# A table of films with (010) faces with their electron affinity and minimum direct gap

Below are the electron affinity and minimum direct gap of 19 films with (010) faces. We calculated them with HSE06@PBE, using GPAW. The calculations used structures already relaxed with a different method, PBE.

```
crystal	crystal structure	film	electron affinity (eV)	minimum direct gap (eV)
LuTaO4(010)	C2/c	16.3 Å	3.0	5.5
ZrO2(010)	P2_1/c	13.1 Å	1.3	3.5
Al4GaAsP4(010)	Cm	3.9 Å	3.4	3.0
AlGa3As2P2(010)	Cm	6.0 Å	4.7	1.2
Al2InAsP2(010)	–	12 Å, As at the surface	4.0	2.4
Ta2O5(010)	Pmmn	13.1 Å	3.9	3.9
AlGaInP3(010)	Imm2	6.0 Å	4.7	1.5
Ga6As5P(010)	Cm	18.2 Å	3.8	1.5
AlInO3(010)	Cc	12.3 Å	4.2	3.7
Al2GaInP4(010)	Cm	6.0 Å	4.7	1.3
Ag2O3(010)	Fdd2	13.0 Å	6.7	1.4
BaCl2(010)	Pnma	9.4 Å	1.5	6.4
BiSI(010)	Pnma	4.2 Å	4.2	2.6
Al2GaIn2P5(010)	Cm	4.0 Å	3.4	2.8
Zn3CdHg2Se6(010)	Cm	12.7 Å	4.5	1.6
ZrHfO4(010)	–	10 Å, O at the surface	3.1	5.2
GaAlN2(010)	Cm	6.3 Å	3.3	3.4
BaAg2SnSe4(010)	I222	11.6 Å	4.1	1.9
HfSiO4(010)	Cmmm	9.8 Å	5.1	3.0
```

Of all the crystals here, BaCl2(010) has the largest minimum direct gap: 6.4 eV. At the other end sits AlGa3As2P2(010), with 1.2 eV. Here minimum direct gap and electron affinity mostly move in opposite directions. A larger minimum direct gap usually comes with a smaller electron affinity. Compare HfSiO4(010) and Ga6As5P(010). HfSiO4(010) has the larger minimum direct gap, 3.0 eV against 1.5 eV. But its electron affinity, 5.1 eV, is larger than the 3.8 eV of Ga6As5P(010).